### Electron affinity, band gap and ionisation energy for a set of films with (11-20) faces

For 9 films with (11-20) faces, electron affinity, band gap and ionisation energy were calculated with GPAW 26.7.0 at the PBE level, and the results are collected below. Relaxation of the structures had been done with PBEsol before this step.

\begin{tabular}{lrrrrr}
\hline
crystal & crystal structure & film & electron affinity (eV) & band gap (eV) & ionisation energy (eV) \\
\hline
Al2GaSb3(11-20) & P3m1 & 10.9 Å & 4.043 & 0.51 & 4.558 \\
Ga2AsN(11-20) & P3m1 & 7.1 Å & 4.224 & 0.65 & 4.872 \\
HfSiC2(11-20) & R3m & 8.2 Å & 3.044 & 0.74 & 3.784 \\
GaInAsP(11-20) & – & 8 Å, As at the surface & 3.737 & 1.47 & 5.210 \\
Si5Sn(11-20) & P3m1 & 5.9 Å, H-capped & 3.201 & 1.55 & 4.753 \\
Ga2AsP(11-20) & P3m1 & 7.8 Å & 3.792 & 1.57 & 5.359 \\
AlGaAsN(11-20) & P3m1 & 3.6 Å & 3.054 & 2.27 & 5.322 \\
ZnS(11-20) & wurtzite & 9.5 Å & 3.461 & 2.72 & 6.181 \\
Zn2TeSe(11-20) & P3m1 & 4.1 Å & 3.010 & 2.74 & 5.748 \\
\hline
\end{tabular}

Looking across the table, band gap and ionisation energy tend to rise together, although the trend is not strict. Against this trend, HfSiC2(11-20) has a larger band gap than Al2GaSb3(11-20) (0.74 eV and 0.51 eV), but its ionisation energy of 3.784 eV is lower than the 4.558 eV of Al2GaSb3(11-20). Among these crystals, ZnS(11-20) has the highest ionisation energy (6.181 eV) and HfSiC2(11-20) the lowest (3.784 eV).